Calculated surface energy, net spin moment per atom and mean nearest-neighbour distance for films with (10-10) faces

The table lists the surface energy, net spin moment per atom and mean nearest-neighbour distance of 7 films with (10-10) faces, calculated with PBE in the unnamed plane-wave code.

```
crystal          crystal structure    film  surface energy (J/m²)  net moment per atom (μB)  mean nearest-neighbour distance (Å)
CoRh(10-10)                   R-3m   3.8 Å                   2.24                       1.4                               2.4705
MnPtTe2(10-10)               P-3m1  14.8 Å                   0.25                       1.0                               2.7715
Ni(10-10)                      hcp   8.6 Å                   1.95                       0.7                               2.4354
NiPd5(10-10)                 P-3m1   9.6 Å                   1.54                       0.4                               2.6371
Co3Mo(10-10)              P6_3/mmc  13.3 Å                   2.80                       0.4                               2.4667
TaCo2(10-10)              P6_3/mmc   8.3 Å                   2.78                       0.2                               2.4422
NiCu3Pt2(10-10)              P-3m1   4.7 Å                   1.72                       0.1                               2.4922
```

The surface energy mostly decreases as the mean nearest-neighbour distance increases. Co3Mo(10-10) departs from this trend. Its mean nearest-neighbour distance is larger than that of Ni(10-10) (2.4667 Å against 2.4354 Å), yet its surface energy is higher (2.80 J/m² against 1.95 J/m²). For the 3 crystals that contain cobalt, the mean surface energy is 2.61 J/m². The remaining crystals average 1.36 J/m². The surface energy spans from 0.25 J/m² for MnPtTe2(10-10) to 2.80 J/m² for Co3Mo(10-10).